## Computed ionisation energy and surface energy for films with (001) faces

For 14 films with (001) faces, the ionisation energy and surface energy were calculated with PBEsol, using VASP. The results are given in the following table.

```
crystal,crystal structure,film,ionisation energy (eV),surface energy (J/m²)
SrO(001),rock salt,15.4 Å,3.639,0.57
KH(001),rock salt,16.8 Å,3.833,0.15
PbS(001),rock salt,8.9 Å,4.432,0.31
ZrHfO4(001),P2_1,5.2 Å,4.588,2.20
OsS2(001),Pa-3,8.4 Å,4.880,1.64
BaSeS3(001),P2_1/m,20.4 Å,4.937,0.18
LaLuO3(001),Pnma,8.7 Å,5.192,1.14
AgCl(001),rock salt,10.9 Å,5.444,0.19
ZrO2(001),I4_1/amd,5.3 Å,5.938,1.21
CaI2(001),Pnnm,9.1 Å,6.229,0.27
ThS2(001),Pnma,4.3 Å,6.831,0.34
MoPbO4(001),I4_1/a,12.0 Å,6.991,0.27
SrWO4(001),I4_1/a,8.9 Å,7.253,0.47
MgTa2O6(001),P4_2/mnm,4.6 Å,7.418,2.84
```

No clear relation between the ionisation energy and the surface energy was evident in this table.